### Point defects in crystals that contain silicon: density of states near the Fermi level and defect formation energy

For 12 point defects in crystals that contain silicon the table gives density of states near the Fermi level and defect formation energy, each value calculated at the PBEsol level with GPAW 26.7.0.

\begin{tabular}{lrrrr}
\hline
crystal & crystal structure & defect & DOS within 0.4 eV of the Fermi level (states/eV per atom) & defect formation energy (eV) \\
\hline
Si2Ge3C & Cm & C vacancy (next to 1 Ge and 3 Si), cell of 35 atoms & 0.13 & -0.8 \\
Ti3Co3SiGe2 & P-6 & Si-on-Ge antisite (next to 6 Co and 3 Ti), cell of 27 atoms & 0.74 & -0.7 \\
WSiC2 & R3m & C vacancy (4-fold site), cell of 27 atoms & 0.40 & 0.3 \\
CoNiSi4 & R-3m & Ni interstitial, cell of 25 atoms & 0.21 & 0.6 \\
Si3GeSnC3 & P3m1 & Sn-on-Ge antisite, cell of 32 atoms & 0.14 & 0.7 \\
ZrCuSiP & P4/nmm & H interstitial, cell of 33 atoms & 0.20 & 0.8 \\
Si4Ge4SnC & Cm & Si vacancy (site 4 of 4), cell of 29 atoms & 0.25 & 1.5 \\
Sr5Si3 & I4/mcm & Si vacancy (9-fold site), cell of 31 atoms & 0.46 & 1.6 \\
SiGe2Sn & R3m & Sn vacancy, cell of 27 atoms & 0.25 & 1.8 \\
Be2Si2As3P & Pm & As vacancy (site 2 of 3), cell of 31 atoms & 0.12 & 2.3 \\
Co2NiSi6 & P-3m1 & Si vacancy (next to 3 Co, 1 Ni and 6 Si), cell of 35 atoms & 0.30 & 2.5 \\
ZrTiSi2 & Pmc2\_1 & Ti vacancy, cell of 31 atoms & 0.44 & 3.6 \\
\hline
\end{tabular}

If you try to line up the densities of states near the Fermi level against the defect formation energies, no clear pattern comes out for these crystals. If you run down the column, the Ti vacancy in ZrTiSi2 has the highest defect formation energy at 3.6 eV, and the C vacancy in Si2Ge3C has the lowest at -0.8 eV.

All the defects are neutral, with energies taken for atoms exchanged with the pure elements.